### Calculated maximum zone-centre phonon frequency without LO shift and bulk modulus of crystals of four elements

Each row gives maximum zone-centre phonon frequency without LO shift and bulk modulus for one of 11 crystals of four elements. The values come from PET-MAD-S 1.6+D3(BJ) calculations in UPET.

| crystal | structure | max. phonon at Γ, no LO shift (cm⁻¹) | bulk modulus (GPa) |
|---|---|---|---|
| GaIn3TeSe3 | P3m1 | 258.4 | 27.8 |
| ZnCdAsI | P3m1 | 256.3 | 33.6 |
| Bi2Sb4Te3Se6 | C2/m | 199.3 | 35.7 |
| Li2GaInS4 | I-42m | 407.8 | 48.4 |
| TaReMo2S8 | Pmm2 | 441.3 | 57.9 |
| Al2Ga5As5P2 | R3m | 413.4 | 71.1 |
| Al2Ga3InP6 | R3 | 453.3 | 79.9 |
| Ta2Nb4AsP5 | Imm2 | 370.1 | 170.5 |
| AlGa3TlN5 | R3m | 777.1 | 175.6 |
| YSc2GaN4 | R3m | 682.4 | 195.3 |
| SiGeSn2O8 | Cmmm | 839.3 | 242.2 |

SiGeSn2O8 has the highest bulk modulus in the table, at 242.2 GPa. GaIn3TeSe3 has the lowest, at 27.8 GPa. In most cases, the crystal with the higher bulk modulus also has the higher maximum zone-centre phonon frequency without LO shift. Ta2Nb4AsP5 and TaReMo2S8 go against this tendency. Ta2Nb4AsP5 has the higher bulk modulus of the two (170.5 GPa against 57.9 GPa). Yet its maximum zone-centre phonon frequency without LO shift is lower: 370.1 cm⁻¹ against 441.3 cm⁻¹. Splitting the table, the 3 crystals that contain indium average 52.0 GPa in bulk modulus. The others average 122.7 GPa.